We calculated the lattice parameter a and net spin moment per atom of 6 crystals of space group P6_3/mmc that contain osmium. The method was PBE+U, and the program was VASP 6.6.1. The results are in the table.

```
crystal     a (Å)  net moment per atom (μB)
Li3Gd2Os     5.20                     2.446
Gd2OsRe3     5.33                     2.331
Eu2OsRe3     5.43                     2.318
Eu2Fe3Os     5.39                     1.130
Ba3NiOs2O9   5.83                     0.267
Gd2OsSi3     8.26                     0.000
```

We saw a tendency in the table. Where the lattice parameter a was larger, the net spin moment per atom was mostly smaller. Compare Eu2OsRe3 with Eu2Fe3Os. The lattice parameter a of Eu2OsRe3 was 5.43 Å, that of Eu2Fe3Os was 5.39 Å. The net spin moment per atom came to 2.318 μB and 1.130 μB. So the net spin moment per atom of Eu2OsRe3 was larger, against the tendency. The largest lattice parameter a belonged to Gd2OsSi3. It came to 8.26 Å. The smallest belonged to Li3Gd2Os, at 5.20 Å. By lattice parameter a, Gd2OsRe3 and Eu2Fe3Os were almost twins, with 5.33 Å and 5.39 Å. By net spin moment per atom they were not, with 2.331 μB and 1.130 μB.